# Calculated effective electron masses of crystals of three elements

This table brings together 7 crystals of three elements and reports their effective electron masses, which we compute with PBE in CP2K. The structures we use had previously been relaxed with a different method, r2SCAN. The mean atomic mass in the table follows from the formula and not from the calculations.

| crystal | structure | electron mass (mₑ) | mean atomic mass (u) |
|---|---|---|---|
| Na3VO4 | I-42m | 2.327 | 22.99 |
| CrPO4 | Cmcm | 1.088 | 24.49 |
| YAlO3 | Cm | 0.724 | 32.78 |
| SnSiO4 | Pmma | 0.505 | 35.13 |
| CdSnO3 | Pnma | 0.147 | 55.82 |
| K3NbSe4 | R3c | 1.034 | 65.76 |
| Zr2Pb3O7 | I4/mmm | 0.392 | 76.34 |

Crystals with a higher mean atomic mass tend to have a smaller effective electron mass. K3NbSe4 and SnSiO4 run against this trend: K3NbSe4 has the higher mean atomic mass (65.76 u against 35.13 u), yet its effective electron mass is larger, 1.034 mₑ against 0.505 mₑ. At the top of the range in effective electron mass stands Na3VO4 with 2.327 mₑ. At the bottom stands CdSnO3 with 0.147 mₑ.